# Table of density and mean nearest-neighbour distance for crystals that contain selenium

For 11 crystals that contain selenium, we worked out the density and mean nearest-neighbour distance. The method was PBEsol+D3(BJ), and the program was Quantum ESPRESSO. The table shows the values. The mean atomic mass follows from the formula alone. It is not a result of the calculations.

| crystal | structure | density (g/cm³) | mean nearest-neighbour distance (Å) | mean atomic mass (u) |
|---|---|---|---|---|
| HgSe | rock salt | 10.551 | 2.80 | 140 |
| Cd4Te3Se | Pmm2 | 5.989 | 2.70 | 114 |
| Ag2Se | Pn-3m | 5.805 | 2.39 | 98 |
| Sb2Se3 | R-3m | 6.442 | 2.81 | 96 |
| Zn4Te3Se | Pmm2 | 5.874 | 2.51 | 90 |
| ZnCdSe2 | P-4m2 | 5.741 | 2.47 | 84 |
| Zn4TeSe2S | P-42m | 5.433 | 2.38 | 72 |
| Mg4Te3Se | Pmm2 | 3.836 | 2.65 | 70 |
| Zn4Se3S | P-43m | 5.287 | 2.35 | 66 |
| Mg3ZnSe4 | Pm-3m | 4.974 | 2.67 | 57 |
| Na2Se | antifluorite | 2.826 | 2.88 | 42 |

In most cases, a higher density goes with a higher mean atomic mass. There may be exceptions. Compare Sb2Se3 with Cd4Te3Se. The density is higher for Sb2Se3 (6.442 g/cm³) than for Cd4Te3Se (5.989 g/cm³). But the mean atomic mass of Sb2Se3 (96 u) is lower than that of Cd4Te3Se (114 u). Density is mass per volume. Cd4Te3Se has heavier atoms, but its volume per atom is 31.589 Å³, while that of Sb2Se3 is 24.767 Å³. This is why Cd4Te3Se is less dense. Of all the crystals, HgSe has the highest density (10.551 g/cm³). Na2Se has the lowest density (2.826 g/cm³).